The table below lists the change in volume per atom and density of states near the Fermi level of 9 point defects in crystals that contain indium, all calculated with PBEsol in Quantum ESPRESSO 7.5.

| crystal | crystal structure | defect | change in volume (%) | DOS within 0.4 eV of the Fermi level (states/eV per atom) |
|---|---|---|---|---|
| GaInSbN | P3m1 | 25% Sn | 4.123 | 0.25 |
| LiInAg2 | Heusler | Sn-doped, cell of 32 atoms | 2.572 | 0.28 |
| LiInO | P4/mmm | 12.5% Mg, −1.5% biaxial strain in the (001) plane | 2.335 | 0.13 |
| InPd5P | P4/mmm | Se-doped, cell of 28 atoms | 1.469 | 0.26 |
| KGa2In2 | I4/mmm | 10% Al | 0.497 | 0.31 |
| AlIn2P3 | P-3m1 | Ge-doped, cell of 24 atoms | 0.291 | 0.40 |
| In2Cu3Ag3 | Pmm2 | 12.5% Cd | -0.124 | 0.26 |
| RbIn6Au4 | P-6m2 | 12.5% Cu | -1.503 | 0.33 |
| Ga4In2Au3 | P-3m1 | 25% Zn | -1.814 | 0.32 |

The density of states near the Fermi level spans the range from 0.13 states/eV per atom for LiInO with 12.5% Mg to 0.40 states/eV per atom for Ge-doped AlIn2P3. There is a tendency in the table: a larger change in volume per atom mostly comes with a lower density of states near the Fermi level. An example that breaks the trend is KGa2In2 with 10% Al, which has a larger change in volume per atom than In2Cu3Ag3 with 12.5% Cd (0.497 % and -0.124 %) but a density of states near the Fermi level that is higher (0.31 states/eV per atom and 0.26 states/eV per atom). A further exception is Ge-doped AlIn2P3 compared with Ga4In2Au3 with 25% Zn: Ge-doped AlIn2P3 has the larger change in volume per atom (0.291 % against -1.814 %), yet its density of states near the Fermi level is higher (0.40 states/eV per atom against 0.32 states/eV per atom).